We calculated volume per atom and density for 8 crystals of two elements with HSE12s+SOC in the unnamed code, and the results are collected in the table below. Unlike the other columns, mean atomic mass follows from the chemical formula alone.

```
crystal,structure,volume per atom (Å³),density (g/cm³),mean atomic mass (u)
MoN,P6_3mc,9.74,9.370,55.0
MoAs,NiAs type,15.70,9.039,85.4
TaSi2,Cmcm,14.80,8.867,79.0
MoC,NiAs type,10.16,8.823,54.0
MoP,NiAs type,14.02,7.515,63.5
ZrSi2,Cmcm,16.52,4.939,49.1
TiSi2,Cmcm,13.93,4.133,34.7
ScSi2,Cmcm,16.64,3.364,33.7
```

For density, the range runs from 3.364 g/cm³ for ScSi2 up to 9.370 g/cm³ for MoN. In most cases a higher mean atomic mass goes along with a higher density.

Compare TaSi2 with MoN: TaSi2 has the higher mean atomic mass, 79.0 u against 55.0 u, and still its density is lower, 8.867 g/cm³ against 9.370 g/cm³. For TaSi2, the larger volume per atom (14.80 Å³, versus 9.74 Å³ for MoN) is what makes it less dense, even though its atoms are heavier on average.